# Band gaps for crystals of space group R-3c that contain oxygen

The table lists the band gaps of 8 crystals of space group R-3c that contain oxygen, calculated with HSE06+D3(BJ) in the unnamed code. Structures come from an earlier relaxation with PBEsol. The mean atomic mass is not a calculated result. It follows from the formula.

```json
[
  {"crystal": "Al2O3", "mean atomic mass (u)": 20.39, "band gap (eV)": 7.99},
  {"crystal": "ScAlO3", "mean atomic mass (u)": 23.99, "band gap (eV)": 5.76},
  {"crystal": "LiNbO3", "mean atomic mass (u)": 29.57, "band gap (eV)": 3.96},
  {"crystal": "YScO3", "mean atomic mass (u)": 36.37, "band gap (eV)": 4.95},
  {"crystal": "TeO3", "mean atomic mass (u)": 43.90, "band gap (eV)": 2.77},
  {"crystal": "LiTaO3", "mean atomic mass (u)": 47.18, "band gap (eV)": 4.83},
  {"crystal": "LiBiO3", "mean atomic mass (u)": 52.78, "band gap (eV)": 1.71},
  {"crystal": "LuScO3", "mean atomic mass (u)": 53.58, "band gap (eV)": 4.75}
]
```

There is a general tendency for the band gap to be smaller in crystals where the mean atomic mass is higher. LiTaO3 goes against this tendency. Its mean atomic mass is higher than that of LiNbO3 (47.18 u against 29.57 u), yet its band gap is larger (4.83 eV against 3.96 eV). Across the table the band gap ranges from 1.71 eV for LiBiO3 to 7.99 eV for Al2O3. LiBiO3 and LuScO3 are almost equal in mean atomic mass, 52.78 u and 53.58 u, while the band gap is 1.71 eV for LiBiO3 and 4.75 eV for LuScO3. The mean band gap is 3.50 eV for the 3 crystals that contain lithium and 5.24 eV for all others.